# Crystals that contain magnesium: bulk modulus, mean nearest-neighbour distance and shear modulus

In UPET 0.3.1, with PET-OMat-S, the bulk modulus, mean nearest-neighbour distance and shear modulus were calculated for 18 crystals that contain magnesium, and the table reports the results.

```
crystal         structure  bulk modulus (GPa)  mean nearest-neighbour distance (Å)  shear modulus (GPa)
Mg3Bi          Cu3Au type                  36                                3.272                 7.66
MgIn2Sn              Cmmm                  41                                3.227                 8.42
Mg3CdTe4               Cm                  35                                2.826                12.32
MgZnCd3Te4Se         C222                  38                                2.728                14.79
Mg3Cd4HgSe4S4        P3m1                  49                                2.541                16.15
KMgAs              P4/nmm                  26                                2.991                17.70
MgPbSeS              Pmm2                  34                                2.664                17.95
Mg3CdS4             P-43m                  54                                2.481                18.74
CaMg2Bi2            P-3m1                  35                                3.031                20.29
MgCu4O5             I-4m2                 130                                1.962                20.58
MgV2C2               P4mm                  92                                2.029                23.09
MgCdCu2O4             R3m                 112                                2.003                24.67
Mg3Sn2PbSe3S3          Cm                  52                                2.757                26.85
Mg3SnPb2Se3S3          Cm                  51                                2.769                27.53
LaMg2Pt9             R-3m                 161                                2.752                30.22
MgZnW2O8               P2                 136                                1.918                62.18
MgMn6AlGa2As3       P-6m2                 116                                2.557                70.25
Mg3Si2Ge2SnN8          P1                 139                                1.881                78.20
```

The mean nearest-neighbour distance ranges from 1.881 Å for Mg3Si2Ge2SnN8 to 3.272 Å for Mg3Bi. Crystals with a higher bulk modulus mostly have a smaller mean nearest-neighbour distance. With a bulk modulus of 161 GPa, LaMg2Pt9 exceeds MgV2C2 (92 GPa) in this respect, yet the mean nearest-neighbour distance of LaMg2Pt9, 2.752 Å, is larger than that of MgV2C2, 2.029 Å.